## Crystals that contain antimony: minimum direct gap and mean nearest-neighbour distance

We calculated the minimum direct gap and mean nearest-neighbour distance of 8 crystals that contain antimony. The method was PBEsol+D3(BJ), and the program was SIESTA. The mean atomic mass is derived from the formula of each crystal. It is not an output of the calculations.

```
crystal      structure  minimum direct gap (eV)  mean atomic mass (u)  mean nearest-neighbour distance (Å)
KSbF6            Fm-3m                      4.8                 34.36                                 2.01
AlSb       zinc blende                      1.8                 74.37                                 2.65
Al3Ga2Sb5        I-4m2                      0.8                 82.92                                 2.64
Al7Sb4P3          Imm2                      0.6                 54.92                                 2.50
AlInSbP           Pmm2                      0.4                 73.63                                 2.50
AlGa3Sb4            Cm                      0.4                 90.40                                 2.64
GaSb       zinc blende                      0.2                 95.74                                 2.63
AlIn4Sb5          Imm2                      0.2                109.51                                 2.74
```

In this table, the mean atomic mass mostly falls as the minimum direct gap rises. A few crystals may depart from this. An example against the trend is AlSb. Its minimum direct gap of 1.8 eV exceeds the 0.6 eV of Al7Sb4P3. Its mean atomic mass of 74.37 u is nonetheless higher than that of Al7Sb4P3, which is 54.92 u.